This table covers 15 films with (100) faces. Their ionisation energy, minimum direct gap and electron affinity were calculated in the unnamed code at the HSE06 level. The structures had been relaxed beforehand with PBE.

| crystal | crystal structure | film | ionisation energy (eV) | minimum direct gap (eV) | electron affinity (eV) |
|---|---|---|---|---|---|
| SrCaSi(100) | Pnma | 8.1 Å | 2.4 | 0.571 | 1.8 |
| ZnSnN2(100) | Pca2_1 | 14.8 Å | 5.5 | 0.744 | 4.8 |
| Y2Sc2InN5(100) | C2/m | 19.2 Å | 3.1 | 1.050 | 2.9 |
| SnO2(100) | P4_2/nmc | 10.8 Å | 7.7 | 1.786 | 6.0 |
| Sc3GaN4(100) | I4/mmm | 6.7 Å | 4.4 | 2.161 | 2.3 |
| ZnCd4Te5(100) | Imm2 | 9.2 Å | 5.8 | 2.210 | 3.6 |
| MgZn3Cd2O6(100) | C2 | 15.2 Å | 6.6 | 2.219 | 4.4 |
| Mg2SnO4(100) | Pbam | 10.4 Å | 7.7 | 3.406 | 4.4 |
| SrCaTi2O6(100) | I-42m | 10.9 Å | 7.2 | 4.098 | 3.1 |
| Sr2HfSnO6(100) | I4/m | 5.8 Å | 6.3 | 4.416 | 2.0 |
| Sr2ZrTiO6(100) | I4/m | 11.4 Å | 7.0 | 4.531 | 2.5 |
| SrTiO3(100) | I4/mcm | 5.6 Å | 6.4 | 4.676 | 1.8 |
| NbAlO4(100) | C2/m | 17.5 Å | 8.7 | 4.846 | 4.0 |
| ZrO2(100) | Pca2_1 | 13.3 Å | 8.3 | 5.130 | 3.1 |
| Al2O3(100) | Pbcn | 10.6 Å | 7.2 | 5.601 | 1.6 |

On the whole, entries whose ionisation energy is higher also show a larger minimum direct gap. Compare SnO2(100) and Sr2HfSnO6(100): SnO2(100) has the higher ionisation energy, 7.7 eV against 6.3 eV, yet its minimum direct gap of 1.786 eV is smaller than the 4.416 eV found for Sr2HfSnO6(100). Another exception is Mg2SnO4(100). Compared with SrTiO3(100), it has a higher ionisation energy, 7.7 eV against 6.4 eV, yet a minimum direct gap that is smaller, 3.406 eV against 4.676 eV. In this set, the minimum direct gap is largest for Al2O3(100) (5.601 eV) and smallest for SrCaSi(100) (0.571 eV). Averaged over the 10 entries that contain oxygen, the minimum direct gap is 4.071 eV. For the rest it is 1.347 eV.